## Calculated maximum atomic spin moment, work function and density of states near the Fermi level of single layers

Calculations with LDA in CP2K 2026.2 give the maximum atomic spin moment, work function and density of states near the Fermi level of the 6 single layers listed here. Before these calculations, the structures were relaxed with a different method, rev-vdW-DF2.

```
crystal   max. spin moment of an atom (μB)  work function (eV)  DOS within 0.2 eV of the Fermi level (states/eV per atom)
MnCrP2S6                              4.27               4.504                                                       0.27
CoI2                                  0.92               4.833                                                       1.19
MnPSe3                                4.47               5.059                                                       0.35
TiCrTe4                               3.04               5.176                                                       0.41
FeCl2                                 3.60               5.550                                                       0.80
MnOF                                  3.93               6.946                                                       0.26
```

Of the crystals in the table, CoI2 has the highest density of states near the Fermi level at 1.19 states/eV per atom, and MnOF has the lowest, at 0.26 states/eV per atom. On the whole, the crystals whose maximum atomic spin moment is larger are those whose density of states near the Fermi level is lower. MnPSe3 and MnOF go against this tendency. The maximum atomic spin moment of MnPSe3 is larger (4.47 μB against 3.93 μB), while its density of states near the Fermi level is higher: 0.35 states/eV per atom against 0.26 states/eV per atom. Of the crystals listed, 3 contain manganese. Their mean density of states near the Fermi level is 0.29 states/eV per atom, while that of the others is 0.80 states/eV per atom.